The table lists the densities of states near the Fermi level of 10 crystals of two elements, calculated with PBEsol+D3 in GPAW. A relaxation with r2SCAN precedes these calculations and supplies the structures. Unlike the other columns, the mean atomic mass comes from the formula alone, not from the calculations.

```
crystal	structure	DOS within 0.2 eV of the Fermi level (states/eV per atom)	mean atomic mass (u)
GaAu	Pnma	0.235	133.3
TlBi	zinc blende	0.245	206.7
Si5C3	Pm	0.249	22.1
SiC	WC type	0.273	20.0
Au5Sn	R32	0.279	183.9
Cu7Ag	P-6m2	0.327	69.1
In4Au	Ccce	0.395	131.2
CaIn	CsCl type	0.491	77.4
LaAu2	P6/mmm	0.787	177.6
In2S	Pn-3m	1.140	87.2
```

Knowing the density of states near the Fermi level of a crystal in this table tells us little about its mean atomic mass. The density of states near the Fermi level ranges from 0.235 states/eV per atom for GaAu to 1.140 states/eV per atom for In2S.